Values of surface energy and mean nearest-neighbour distance for 11 films that contain oxygen are given below. They were computed with UPET using PET-MAD-S 1.6.

```
crystal	crystal structure	film	surface energy (J/m²)	mean nearest-neighbour distance (Å)
CO2(0001)	P3_221	4.6 Å	-0.9	1.28
NaNO2(110)	Imm2	11.9 Å	0.2	1.54
SnSiO4(100)	P-42_1m	8.9 Å	1.1	1.75
WO3(100)	P4/ncc	7.9 Å	0.9	1.76
GeO2(100)	rutile	4.4 Å	1.1	1.81
YVO4(001)	I4_1/a	11.3 Å	0.8	1.81
MgTa2O6(001)	P4_2/mnm	4.6 Å	2.9	1.86
TiO2(10-11)	P3_221	3.9 Å	0.6	1.87
CaWO4(001)	I4_1/a	11.5 Å	0.6	1.88
GaInO3(100)	C2/m	19.1 Å	0.6	1.90
Bi2O3(001)	Pccn	5.6 Å	0.8	2.09
```

In this table, surface energy does not follow mean nearest-neighbour distance in any clear way. Mean nearest-neighbour distance is almost equal for MgTa2O6(001) (1.86 Å) and CaWO4(001) (1.88 Å), whereas surface energy is 2.9 J/m² and 0.6 J/m² respectively.